**Computed band gap, mean nearest-neighbour distance, effective electron mass and density for crystals that contain fluorine**

The table below lists 8 crystals that contain fluorine with their band gap, mean nearest-neighbour distance, effective electron mass and density, all calculated with PBEsol in SIESTA.

```
crystal	structure	band gap (eV)	mean nearest-neighbour distance (Å)	electron mass (mₑ)	density (g/cm³)
Rb2NiF6	Fm-3m	1.6	2.056	3.759	3.9
CsKPdF6	F-43m	2.2	2.173	2.767	4.1
Sr2ClF3	R3m	5.9	2.500	0.492	3.7
MgZnF4	P-42_1m	4.9	2.012	0.490	4.0
Ba2ClF3	R3m	6.0	2.649	0.483	4.3
KZnF3	cubic perovskite	4.1	2.199	0.421	4.0
BiF3	ReO3 type	2.9	2.279	0.420	4.7
Cs2InAgF6	Fm-3m	1.8	2.351	0.414	5.5
```

There is a tendency for the density to be lower where the effective electron mass is larger. CsKPdF6 and MgZnF4 go against this: the effective electron mass of CsKPdF6 is larger (2.767 mₑ against 0.490 mₑ), yet its density is higher (4.1 g/cm³ against 4.0 g/cm³). Of all entries, Cs2InAgF6 has the highest density (5.5 g/cm³), while the density of Sr2ClF3 is lowest (3.7 g/cm³).